# Yttrium-doped crystals: distance to the site's neighbours, change in volume per atom and substitution energy

Scope: 9 yttrium-doped crystals. Quantities: distance to the site's neighbours, change in volume per atom and substitution energy. All were calculated with SevenNet-l3i5 in SevenNet.

```
crystal   crystal structure                                                               defect  mean distance to neighbours (Å)  change in volume (%)  substitution energy (eV)
SrF2               fluorite                                            Y-doped, cell of 24 atoms                             2.36                -2.585                      1.30
SrZrB4C4               P4/m                                            Y-doped, cell of 40 atoms                             2.64                -1.586                     -1.46
Ca4AlBi                P4mm                                            Y-doped, cell of 24 atoms                             3.43                -1.393                      0.35
LaSn3            Cu3Au type                                            Y-doped, cell of 32 atoms                             3.34                -0.685                      0.57
ZrNi5                 F-43m                                            Y-doped, cell of 24 atoms                             2.86                 1.384                      0.43
Sc9ZrIn2             P4/mmm                                            Y-doped, cell of 24 atoms                             3.27                 1.508                      0.29
MgZnO2                 P3m1  Y-doped, −1.5% biaxial strain in the (0001) plane, cell of 36 atoms                             2.13                 1.562                     -0.32
Li                     R-3m                                            Y-doped, cell of 48 atoms                             3.26                 1.643                      0.88
Hf2AgSb3              P-4m2                                            Y-doped, cell of 24 atoms                             3.15                 1.920                     -0.91
```

The substitution energy ranges from -1.46 eV for Y-doped SrZrB4C4 to 1.30 eV for Y-doped SrF2. In this table the change in volume per atom and the substitution energy show no clear relation. The defect energies assume neutral defects. Atoms added or removed come from or go to the pure elements.